r2SCAN+rVV10 calculations in the unnamed code supply the net spin moment per atom and band gap for the 11 crystals that contain oxygen of this table.

```
crystal                 net moment per atom (μB)  band gap (eV)
CaLa2MnO6 (R-3)                             0.30           3.07
TiNi4SiO8 (F-43m)                           0.57           2.28
CrAlCl2O2 (Pmm2)                            0.50           1.98
MgMnW2O8 (P2)                               0.42           1.54
V2MnCdO7 (C2)                               0.45           1.03
VSnO4 (Cmmm)                                0.17           0.60
V2Mn2O7 (C2/m)                              0.91           0.43
ZrVO4 (Pc)                                  0.17           0.41
TiTa2CrO8 (Imm2)                            0.33           0.24
Sr2CaFe2Sb2O8 (I4/mmm)                      0.47           0.00
SrCo2O3 (Cmmm)                              0.42           0.00
```

The net spin moment per atom and the band gap vary here without a clear connection.